### Calculated lattice parameter b and mean nearest-neighbour distance of crystals of space group P2/m that contain sulfur

For each of 11 crystals of space group P2/m that contain sulfur the table gives lattice parameter b and mean nearest-neighbour distance from MACE-MPA-0+D3(BJ) calculations run in MACE 0.3.16.

```
crystal    b (Å)  mean nearest-neighbour distance (Å)
TiPtS4     3.484                               2.4062
HfPtS4     3.593                               2.4438
HfTiS4     3.490                               2.4538
ZrPtS4     3.625                               2.4549
ZrHf2TiS8  3.557                               2.4954
HfPtSe2S2  3.659                               2.4956
ZrSn3S8    3.651                               2.5674
ZrSnS4     3.646                               2.5690
Sb4Te3S3   4.108                               2.7761
Bi4Te3S3   4.186                               2.8749
Bi4Te4SeS  4.254                               3.0321
```

On the whole, the mean nearest-neighbour distance is larger for crystals whose lattice parameter b is larger. Not every pair fits. Although the lattice parameter b of HfPtSe2S2 is larger than that of ZrSnS4 (3.659 Å, 3.646 Å), its mean nearest-neighbour distance, 2.4956 Å, is smaller than the 2.5690 Å of ZrSnS4. In the series TiPtS4 3.484 Å, ZrPtS4 3.625 Å, HfPtS4 3.593 Å, where one element moves down its group, the lattice parameter b does not change in one direction only. The lattice parameter b is largest for Bi4Te4SeS (4.254 Å) and smallest for TiPtS4 (3.484 Å).